For 6 crystals that contain antimony, we calculated the band gap and estimated Vickers hardness with r2SCAN in VASP, and the results are listed in the table.

\begin{tabular}{lrrr}
\hline
crystal & structure & band gap (eV) & estimated Vickers hardness (GPa) \\
\hline
Ga2SbAs & P3m1 & 0.00 & 5.67 \\
GaBSb2 & P-4m2 & 0.00 & 7.55 \\
Ga3SbAs2 & P3m1 & 0.00 & 6.12 \\
In4SbP3 & P-43m & 0.34 & 4.60 \\
AlIn4Sb5 & I-4m2 & 0.36 & 3.67 \\
Al2GaSb3 & P3m1 & 0.85 & 4.96 \\
\hline
\end{tabular}

In most cases, going to a crystal with a larger band gap brings a lower estimated Vickers hardness. A counterexample is Al2GaSb3, which has a larger band gap than In4SbP3 (0.85 eV against 0.34 eV) and still an estimated Vickers hardness that is higher (4.96 GPa against 4.60 GPa).